## Table of formation energy, Fermi velocity, density of states near the Fermi level and mean nearest-neighbour distance for crystals that contain silver

Listed here are the formation energy, Fermi velocity, density of states near the Fermi level and mean nearest-neighbour distance of 17 crystals that contain silver. Each value was computed with optB88-vdW in SIESTA 5.4.2.

| crystal | formation energy (eV/atom) | mean Fermi velocity (×10⁵ m/s) | DOS within 0.2 eV of the Fermi level (states/eV per atom) | mean nearest-neighbour distance (Å) |
|---|---|---|---|---|
| ZnAg (CsCl type) | -0.040 | 14.77 | 0.2 | 2.75 |
| CdAg2 (Immm) | -0.056 | 13.36 | 0.3 | 2.96 |
| Al3Ag (Cu3Au type) | 0.025 | 13.33 | 0.3 | 2.91 |
| InAg (CsCl type) | 0.060 | 12.01 | 0.4 | 3.05 |
| InAg3 (I4/mmm) | -0.018 | 11.99 | 0.3 | 2.99 |
| InAg (R-3m) | 0.043 | 11.67 | 0.4 | 3.02 |
| Al3Ag (P-6m2) | -0.033 | 10.59 | 0.3 | 2.84 |
| Ag3Sn (Imm2) | 0.050 | 10.14 | 0.3 | 2.96 |
| AlCuAg (P3m1) | -0.010 | 9.70 | 0.3 | 2.64 |
| LiMgAgSn (F-43m) | -0.255 | 9.26 | 0.2 | 2.93 |
| CuAgPt (P3m1) | -0.034 | 8.43 | 0.4 | 2.68 |
| ZnAgPt2 (Pmmm) | -0.283 | 7.81 | 0.3 | 2.74 |
| ScAg2 (I4/mmm) | -0.345 | 5.07 | 0.4 | 2.91 |
| GaAgTeSe (R3m) | -0.034 | 4.34 | 0.7 | 2.61 |
| Y2CoAg (P4/mmm) | -0.306 | 3.96 | 0.8 | 2.95 |
| Ag2AuRu (Pmm2) | 0.336 | 3.44 | 0.8 | 2.75 |
| Ca2CoAg (P4/mmm) | -0.016 | 2.76 | 0.9 | 2.99 |

The Fermi velocity and the density of states near the Fermi level tend to run opposite. A higher Fermi velocity usually comes with a lower density of states near the Fermi level. Not every pair fits. For InAg (CsCl type) the Fermi velocity is 12.01 ×10⁵ m/s, for LiMgAgSn it is 9.26 ×10⁵ m/s, so InAg (CsCl type) has the higher Fermi velocity. Its density of states near the Fermi level, 0.4 states/eV per atom, is still higher than that of LiMgAgSn, 0.2 states/eV per atom. Crystals that contain indium, 3 of them, have a mean Fermi velocity of 11.89 ×10⁵ m/s. The remaining ones have a mean of 8.35 ×10⁵ m/s. ZnAg has the highest Fermi velocity in the table, 14.77 ×10⁵ m/s. Ca2CoAg has the lowest Fermi velocity, 2.76 ×10⁵ m/s.